The following table contains the maximum instantaneous d-shell moment and maximum lasting d-shell moment of 11 crystals that contain tellurium. None of the values are measured. They were obtained from calculations with PBEsol+DMFT in w2dynamics 1.1.5 on the bands of Quantum ESPRESSO 7.5. Before these calculations, the structures had been relaxed with r2SCAN+rVV10. DMFT describes the paramagnet at 600 K.

| crystal | structure | max. instantaneous moment of a d shell (μB) | max. lasting moment of a d shell (μB) |
|---|---|---|---|
| MnGeTe3 | R-3 | 4.025 | 3.919 |
| Ga2Fe2Te5 | P-3m1 | 3.879 | 3.835 |
| MnTe2 | P6_3mc | 3.476 | 3.273 |
| VTe2 | Pa-3 | 3.272 | 3.085 |
| CoMoTeO6 | P2_12_12 | 2.899 | 2.876 |
| VTe2 | P6_3mc | 2.151 | 1.055 |
| TiMoTe2S2 | P3m1 | 1.779 | 0.174 |
| TiTe2 | P6_3mc | 1.538 | 0.108 |
| TiMoTe4 | P-6m2 | 1.803 | 0.100 |
| ZrMoTe2S2 | P-6m2 | 1.745 | 0.086 |
| MoSnTe4 | P-6m2 | 1.803 | 0.063 |

The maximum lasting d-shell moment ranges from 0.063 μB for MoSnTe4 to 3.919 μB for MnGeTe3. A larger maximum lasting d-shell moment usually goes together with a larger maximum instantaneous d-shell moment in this table.

The comparison of TiTe2 with MoSnTe4 runs against this pattern. Although TiTe2 has a larger maximum lasting d-shell moment (0.108 μB versus 0.063 μB), its maximum instantaneous d-shell moment of 1.538 μB is smaller than that of MoSnTe4 (1.803 μB). The mean maximum lasting d-shell moment is 0.127 μB among the 3 crystals that contain titanium and 2.274 μB among those that do not.